# Computed values of energy above the bulk, layer spacing, minimum direct gap and mean nearest-neighbour distance for sheets that contain bromine

For 8 sheets that contain bromine, the table gives the energy above the bulk, layer spacing, minimum direct gap and mean nearest-neighbour distance as calculated with rVV10 in the unnamed code.

| crystal | form | energy above the bulk (J/m²) | layer spacing (Å) | minimum direct gap (eV) | mean nearest-neighbour distance (Å) |
|---|---|---|---|---|---|
| Ge2BrN | 2 layers | 0.34 | 10.71 | 1.179 | 2.1997 |
| NbBr2O | 2 layers | 0.31 | 6.71 | 0.962 | 2.2576 |
| BiBrO | 2 layers | 0.38 | 8.29 | 2.393 | 2.6517 |
| MoTe4Br | 2 layers | 0.40 | 6.70 | 0.858 | 2.8108 |
| InBiI2Br4 | 2 layers | 0.25 | 6.53 | 2.087 | 2.8326 |
| GeSnI2Br2 | 2 layers | 0.27 | 6.66 | 1.860 | 2.9738 |
| GePbI2Br2 | 3 layers | 0.27 | 6.64 | 1.940 | 2.9873 |
| PbBr2 | 4 layers | 0.24 | 6.23 | 2.322 | 3.0829 |

No crystal here exceeds MoTe4Br in energy above the bulk, and none falls below PbBr2. In most cases, where the energy above the bulk is higher, the layer spacing is larger too. The tendency does not hold for MoTe4Br and Ge2BrN. Although MoTe4Br has a higher energy above the bulk (0.40 J/m², compared with 0.34 J/m²), its layer spacing is smaller: 6.70 Å against 10.71 Å. Averaged over the 3 crystals that contain iodine, the energy above the bulk is 0.26 J/m². Over the remaining crystals it is 0.33 J/m².